Results for crystals that contain nitrogen: density, minimum direct gap and formation energy

The values in this table were calculated, not taken from elsewhere: density, minimum direct gap and formation energy for 12 crystals that contain nitrogen, from PBEsol runs in VASP 6.6.1. I took the mean atomic mass directly from the formula, as it did not come out of the calculations.

```
crystal              density (g/cm³)  minimum direct gap (eV)  mean atomic mass (u)  formation energy (eV/atom)
SnNF (half-Heusler)             7.05                      0.3                  50.6                       -0.81
Sc2AlIn3N6 (C2/m)               6.59                      2.1                  45.4                       -0.76
ScIn5N6 (P31m)                  6.37                      0.7                  58.6                       -0.31
Y2Sc2InN5 (Cm)                  5.89                      1.4                  45.3                       -1.51
ScAlInN3 (I4mm)                 5.82                      0.9                  38.1                       -0.96
Sc3In5N8 (P222)                 5.68                      1.3                  51.3                       -0.65
SiGe2Sn3N8 (Pm)                 5.47                      1.0                  45.8                       -0.12
Al2GaInN4 (I-4)                 5.19                      2.1                  36.8                       -0.88
MgScGaSnN4 (Pm)                 4.88                      1.2                  39.2                       -0.77
YAl7N8 (P4/mmm)                 4.35                      0.3                  24.4                       -1.27
CsMg4AsN2 (P4/mmm)              3.48                      0.3                  41.6                       -0.45
SnH5CBr3N2 (Amm2)               3.22                      0.8                  33.6                       -0.55
```

Crystals with a higher density mostly had a higher mean atomic mass as well. One exception was Sc2AlIn3N6: its density was higher than that of Sc3In5N8 (6.59 g/cm³ against 5.68 g/cm³), yet its mean atomic mass was lower (45.4 u against 51.3 u). Sc2AlIn3N6 had the lighter atoms, yet Sc3In5N8 was less dense. The reason was the larger volume per atom of Sc3In5N8, 15.006 Å³ compared with 11.453 Å³, since density is the mean atomic mass divided by the volume per atom. Another exception was Al2GaInN4. Its density of 5.19 g/cm³ was higher than the 3.48 g/cm³ of CsMg4AsN2, but its mean atomic mass, 36.8 u, was lower than the 41.6 u of CsMg4AsN2. Although the atoms of CsMg4AsN2 were heavier on average, its density was lower than that of Al2GaInN4. The volume per atom explained this: 19.892 Å³ for CsMg4AsN2 compared with 11.789 Å³ for Al2GaInN4. Since density is mass over that volume, the extra room outweighed the heavier atoms. Of all the crystals in the table, SnNF came out with the highest density, 7.05 g/cm³, while SnH5CBr3N2 came out with the lowest density, 3.22 g/cm³. I split the table into the 6 crystals that contain indium and the remainder. The mean density was 5.92 g/cm³ for the first group and 4.74 g/cm³ for the second.